## Crystals of space group Imm2, calculated band gap and effective electron mass

The 6 crystals of space group Imm2 in the table come with their band gap and effective electron mass. These are PBE+D3(BJ) results from GPAW 26.7.0. The crystal structures were relaxed beforehand with PBEsol.

```
crystal    band gap (eV)  electron mass (mₑ)
Mg2SiH2O5           4.48               0.470
Mg2SnH2O5           2.44               0.465
Mg2GeH2O5           3.81               0.447
GaIn4P5             0.81               0.066
Ga2InAsP2           0.78               0.066
In3AsP2             0.30               0.026
```

The effective electron mass ranges from 0.026 mₑ for In3AsP2 to 0.470 mₑ for Mg2SiH2O5. Where the effective electron mass is larger, the band gap is usually larger too. The tendency does not hold for Mg2SnH2O5 compared with Mg2GeH2O5. Mg2SnH2O5 has the larger effective electron mass, 0.465 mₑ against 0.447 mₑ. Its band gap of 2.44 eV is still smaller than the 3.81 eV of Mg2GeH2O5. The 3 crystals that contain indium have a mean effective electron mass of 0.053 mₑ. The others average 0.461 mₑ. Along Mg2SiH2O5 0.470 mₑ, Mg2GeH2O5 0.447 mₑ, Mg2SnH2O5 0.465 mₑ, the steps down the group do not all shift the effective electron mass the same way. The effective electron mass of Mg2SiH2O5 (0.470 mₑ) is close to that of Mg2SnH2O5 (0.465 mₑ). The band gap, however, is 4.48 eV for Mg2SiH2O5 and 2.44 eV for Mg2SnH2O5.